Table of shear modulus, mean nearest-neighbour distance, formation energy and bulk modulus for crystals that contain caesium

The table lists 18 crystals that contain caesium with their shear modulus, mean nearest-neighbour distance, formation energy and bulk modulus. All values were calculated with PET-MAD-S 1.6+D3(BJ) in UPET.

```
crystal	structure	shear modulus (GPa)	mean nearest-neighbour distance (Å)	formation energy (eV/atom)	bulk modulus (GPa)
Cs3Cd2PbF9	P-3m1	23.53	2.430	-2.766	57
Cs2HgTe2	Pbam	4.84	3.109	-0.943	12
Cs4RbCa2As3	I4/mmm	13.01	3.440	-0.732	21
Cs2Pb2BrCl5	I4/mmm	10.05	3.067	-1.797	25
CsKF2	P4/mmm	7.73	2.846	-2.902	26
Cs5Ca2As3	I4/mmm	13.33	3.454	-0.736	22
Cs2SnF6	Fm-3m	18.72	2.254	-3.040	19
CsRbSnF6	P3m1	15.21	2.204	-3.052	29
Cs3Rb2Ca2As3	Imm2	12.98	3.410	-0.732	21
Cs2CdCl2F2	P4/mmm	6.80	2.629	-2.384	25
Cs7KF8	Fm-3m	12.22	2.908	-2.920	26
Cs2Pb2Br5Cl	I4/mmm	8.97	3.146	-1.679	22
Cs2MgCdBr6	P-3m1	6.05	2.913	-1.885	16
CsLaNF	R3m	25.84	2.645	-2.123	53
CsYF4	R-3m	25.38	2.344	-4.011	57
CsRbSnCl6	F-43m	8.67	2.706	-1.852	15
Cs2TaNbS6	Fm-3m	52.80	2.642	-1.284	83
CsK2P	Heusler	8.54	3.478	-0.360	20
```

- Of all entries, Cs2TaNbS6 has the highest bulk modulus (83 GPa). At the other end stands Cs2HgTe2, with 12 GPa.
- Crystals with a higher shear modulus tend to have a higher bulk modulus as well. The rule is not strict.
- Not every pair follows this. Cs2SnF6 has a shear modulus of 18.72 GPa, and CsKF2 one of 7.73 GPa. The bulk modulus of Cs2SnF6 is lower, however, at 19 GPa compared with 26 GPa.